Listed are 10 crystals of space group P3m1 with their shear modulus and elastic constant C12, as calculated in SIESTA with LDA.

```
crystal   shear modulus (GPa)  C12 (GPa)
MgZnAsI                     6       48.5
Hg2TeS                     11       53.8
LiInSe2                    13       34.1
ZnCd2Se3                   16       54.0
MgZnSe2                    18       48.3
NaLi5Bi2                   21       13.4
ZrTeSe                     26       20.4
CdGeSe                     26       27.6
HfTeSe                     27       20.9
TiTeSe                     29       32.0
```

- On the whole, a higher shear modulus went with a lower elastic constant C12 in this table.
- Against this tendency, TiTeSe had a higher shear modulus than NaLi5Bi2 (29 GPa and 21 GPa) but a higher elastic constant C12 (32.0 GPa and 13.4 GPa).
- The elastic constant C12 ranged from 13.4 GPa for NaLi5Bi2 to 54.0 GPa for ZnCd2Se3.